Computed minimum optical phonon frequency, density and mean nearest-neighbour distance for crystals of space group P6_3mc

Using MACE 0.3.16, I obtained the minimum optical phonon frequency, density and mean nearest-neighbour distance of 6 crystals of space group P6_3mc at the MACE-MPA-0 level. These calculated values are listed in the table.

```json
[
  {"crystal": "SiGe3", "min. optical phonon at Γ (cm⁻¹)": 58, "density (g/cm³)": 4.523, "mean nearest-neighbour distance (Å)": 2.43},
  {"crystal": "Ca2GeO4", "min. optical phonon at Γ (cm⁻¹)": -171, "density (g/cm³)": 3.366, "mean nearest-neighbour distance (Å)": 1.87},
  {"crystal": "MgZn4O5", "min. optical phonon at Γ (cm⁻¹)": 33, "density (g/cm³)": 4.913, "mean nearest-neighbour distance (Å)": 2.00},
  {"crystal": "SrSnSe3", "min. optical phonon at Γ (cm⁻¹)": -69, "density (g/cm³)": 4.963, "mean nearest-neighbour distance (Å)": 2.85},
  {"crystal": "HgZnTe2", "min. optical phonon at Γ (cm⁻¹)": 22, "density (g/cm³)": 6.503, "mean nearest-neighbour distance (Å)": 2.74},
  {"crystal": "SrSnS3", "min. optical phonon at Γ (cm⁻¹)": -109, "density (g/cm³)": 3.792, "mean nearest-neighbour distance (Å)": 2.66}
]
```

The calculated density is lowest for Ca2GeO4, with 3.366 g/cm³, and highest for HgZnTe2, with 6.503 g/cm³. As a rule, though not without exception, a crystal with a larger mean nearest-neighbour distance also has a higher density here. The trend breaks down for SrSnS3 relative to MgZn4O5. Its mean nearest-neighbour distance is larger, at 2.66 Å against 2.00 Å, but its density is lower, at 3.792 g/cm³ against 4.913 g/cm³.

When reading the phonon frequencies in the table, a negative sign should be taken to mean an imaginary frequency. I take such a result to indicate that the structure is not stable as given.